## Crystals that contain silicon: maximum zone-centre phonon frequency without LO shift, elastic constant C11 and bulk modulus

For 9 crystals that contain silicon, the maximum zone-centre phonon frequency without LO shift, elastic constant C11 and bulk modulus were calculated with PET-MAD-S 1.6, using UPET 0.3.1, and the results are collected in the following table. Whether all of these crystals can actually be made is not something calculations of this kind reveal, and several exist only on paper.

| crystal | structure | max. phonon at Γ, no LO shift (cm⁻¹) | C11 (GPa) | bulk modulus (GPa) |
|---|---|---|---|---|
| Si4SnC5 | I-4 | 809.7 | 372.69 | 193.7 |
| WSiGe | I4mm | 361.2 | 347.17 | 188.9 |
| ZnSiN2 | R3m | 1014.1 | 347.90 | 185.8 |
| NbW2Si5Ge | I4mm | 430.2 | 322.15 | 182.7 |
| PdPtSi | half-Heusler | 312.2 | 242.48 | 175.3 |
| HfTiSiN | R3m | 558.4 | 266.56 | 163.6 |
| Zr6AlSiC4 | P-6m2 | 617.7 | 290.31 | 149.7 |
| Si6Ge9Sn | P3m1 | 470.9 | 130.92 | 71.2 |
| Si3Ge4Pb | P3m1 | 464.0 | 111.55 | 63.4 |

The elastic constant C11 ranges from 111.55 GPa for Si3Ge4Pb to 372.69 GPa for Si4SnC5. As a rule, though with some exceptions, the crystals with a higher bulk modulus are also those with a higher elastic constant C11. One departure concerns PdPtSi and Zr6AlSiC4. With a bulk modulus of 175.3 GPa, PdPtSi exceeds Zr6AlSiC4 (149.7 GPa), while its elastic constant C11, at 242.48 GPa, is lower than that of Zr6AlSiC4, at 290.31 GPa.